Progress table: change in volume per atom and substitution energy of lutetium-doped crystals

I have now computed change in volume per atom and substitution energy for 15 lutetium-doped crystals with PET-OMat-S, running UPET, and the results are collected in the following table.

<table>
<tr><th>crystal</th><th>crystal structure</th><th>defect</th><th>change in volume (%)</th><th>substitution energy (eV)</th></tr>
<tr><td>LaSi2</td><td>I4_1/amd</td><td>Lu-doped, cell of 30 atoms</td><td>−1.5</td><td>0.85</td></tr>
<tr><td>LaAl2Ge2</td><td>P-3m1</td><td>Lu-doped, cell of 30 atoms</td><td>−1.6</td><td>0.78</td></tr>
<tr><td>LaY3Se4</td><td>Pm-3m</td><td>Lu-doped, cell of 32 atoms</td><td>−1.7</td><td>0.33</td></tr>
<tr><td>ScZr3Co8</td><td>R3m</td><td>Lu-doped, cell of 48 atoms</td><td>0.4</td><td>0.26</td></tr>
<tr><td>LaYAl2O6</td><td>R32</td><td>Lu-doped, cell of 40 atoms</td><td>−0.3</td><td>0.14</td></tr>
<tr><td>YC2</td><td>I4/mmm</td><td>Lu-doped, cell of 24 atoms</td><td>−1.1</td><td>0.12</td></tr>
<tr><td>LaInPd2</td><td>P6_3/mmc</td><td>Lu-doped, cell of 32 atoms</td><td>−1.3</td><td>0.07</td></tr>
<tr><td>YNbO4</td><td>P2/c</td><td>Lu-doped, cell of 24 atoms</td><td>−1.2</td><td>−0.04</td></tr>
<tr><td>YTaO4</td><td>P2/c</td><td>Lu-doped, cell of 24 atoms</td><td>−0.8</td><td>−0.06</td></tr>
<tr><td>YFe2</td><td>cubic Laves</td><td>Lu-doped, cell of 24 atoms</td><td>−0.7</td><td>−0.37</td></tr>
<tr><td>BaTiO3</td><td>Amm2</td><td>Lu-doped, cell of 40 atoms</td><td>−1.4</td><td>−0.41</td></tr>
<tr><td>ThPt2</td><td>cubic Laves</td><td>Lu-doped, cell of 24 atoms</td><td>−0.9</td><td>−0.55</td></tr>
<tr><td>InP</td><td>zinc blende</td><td>Lu-doped, cell of 32 atoms</td><td>0.8</td><td>−1.46</td></tr>
<tr><td>SnS2</td><td>I4_1/amd</td><td>Lu-doped, cell of 24 atoms</td><td>1.9</td><td>−2.98</td></tr>
<tr><td>IrO2</td><td>P4_2/mnm</td><td>Lu-doped, cell of 24 atoms</td><td>3.2</td><td>−6.59</td></tr>
</table>

Among these results, Lu-doped LaY3Se4 has the smallest change in volume per atom (−1.7 %) and Lu-doped IrO2 the largest change in volume per atom (3.2 %). I see a general tendency for a higher substitution energy to go with a smaller change in volume per atom. I note an exception in Lu-doped ScZr3Co8 compared with Lu-doped BaTiO3: its substitution energy is higher (0.26 eV versus −0.41 eV), while its change in volume per atom is larger (0.4 % versus −1.4 %). The 5 crystals that contain lanthanum have a mean change in volume per atom of −1.3 %, while the others average 0.0 %.

For the defects, which are neutral, I give energies for atoms exchanged with the pure elements.